For 8 crystals of space group Fm-3m, the density of states near the Fermi level, mean nearest-neighbour distance and formation energy were calculated with r2SCAN using the unnamed plane-wave code, and the results are collected below. The column for the mean atomic mass is taken from the formula rather than from the calculations.

```
crystal    DOS within 0.2 eV of the Fermi level (states/eV per atom)  mean nearest-neighbour distance (Å)  mean atomic mass (u)  formation energy (eV/atom)
CuPt7                                                          1.159                                2.760                 178.6                      -0.088
InPd6Sn                                                        0.587                                2.828                 109.0                      -0.496
AlRh7                                                          0.939                                2.683                  93.4                      -0.285
La2TiCuS6                                                      0.298                                2.524                  58.2                      -1.535
CaLaTi2O6                                                      0.256                                2.109                  37.1                      -3.466
Ca6AuSiN2                                                      0.575                                2.597                  49.4                      -0.820
Ca6SiGeN2                                                      0.768                                2.592                  36.9                      -0.809
Lu2Sc6CN                                                       1.671                                2.498                  64.6                      -0.401
```

In general, where the formation energy is higher, the density of states near the Fermi level is higher too, with some exceptions. CuPt7 does not fit this tendency. Its formation energy is higher than that of Lu2Sc6CN (-0.088 eV/atom against -0.401 eV/atom), yet its density of states near the Fermi level is lower (1.159 states/eV per atom against 1.671 states/eV per atom). Splitting the table helps here: 3 crystals contain calcium, with a mean density of states near the Fermi level of 0.533 states/eV per atom, against 0.931 states/eV per atom for the others.